**Summary of calculated maximum atomic spin moment and maximum gap near the Fermi level in point defects in crystals that contain aluminium**

Here we summarize LDA calculations in GPAW of the maximum atomic spin moment and maximum gap near the Fermi level for 8 point defects in crystals that contain aluminium. All calculations start from structures relaxed with PBEsol.

| crystal | crystal structure | defect | max. spin moment of an atom (μB) | max. gap near the Fermi level (eV) |
|---|---|---|---|---|
| AlBN2 | Pm | N interstitial, cell of 33 atoms | 0.17 | 1.613 |
| AlCl3 | – | 16.7% Se, sheet | 0.37 | 3.791 |
| Al2CdS4 | I-4 | Al vacancy (site 1 of 2), cell of 34 atoms | 0.11 | 1.321 |
| LaAlO3 | Cmcm | Al vacancy (site 2 of 2), cell of 29 atoms | 0.40 | 3.996 |
| AlGaO3 | R32 | Pb-doped, cell of 40 atoms | 0.22 | 1.967 |
| ScAlGa2N4 | Pm | Pb-doped, cell of 32 atoms | 0.12 | 1.628 |
| Al3GaB2N6 | Cm | B vacancy (site 2 of 2), cell of 35 atoms | 0.16 | 3.655 |
| AlGa5N6 | P31m | Ga vacancy (site 1 of 2), cell of 35 atoms | 0.23 | 1.915 |

The maximum gap near the Fermi level and the maximum atomic spin moment tend to move in the same direction here, so crystals with a larger maximum gap near the Fermi level generally have a larger maximum atomic spin moment. One exception is the B vacancy in Al3GaB2N6, with a maximum gap near the Fermi level of 3.655 eV and a maximum atomic spin moment of 0.16 μB, compared with the Ga vacancy in AlGa5N6, with a maximum gap near the Fermi level of 1.915 eV and a maximum atomic spin moment of 0.23 μB. Its maximum gap near the Fermi level is larger, but its maximum atomic spin moment is smaller. The maximum gap near the Fermi level spans from 1.321 eV for the Al vacancy in Al2CdS4 to 3.996 eV for the Al vacancy in LaAlO3.